# Formation energy and longitudinal speed of sound across crystals that contain cobalt

This table covers 6 crystals that contain cobalt. It shows formation energy and longitudinal speed of sound. These were computed with PBEsol, using VASP 6.6.1.

```
crystal	structure	formation energy (eV/atom)	longitudinal speed of sound (km/s)
MnCo	CsCl type	0.019	6.6
CoNiPt	I4mm	-0.039	5.3
Co2NiRh	Pmm2	0.039	6.2
ZrHfCo4Si4	Cmmm	-0.866	6.8
Ti2Al3Co	P4mm	-0.329	6.5
Mn2Al3Co	P4/mmm	-0.372	7.0
```

There is a tendency here. A higher longitudinal speed of sound mostly means a lower formation energy. MnCo and CoNiPt are one exception. The longitudinal speed of sound of MnCo is higher (6.6 km/s against 5.3 km/s). But its formation energy is higher (0.019 eV/atom against -0.039 eV/atom). Co2NiRh has the highest formation energy, at 0.039 eV/atom. ZrHfCo4Si4 has the lowest, at -0.866 eV/atom.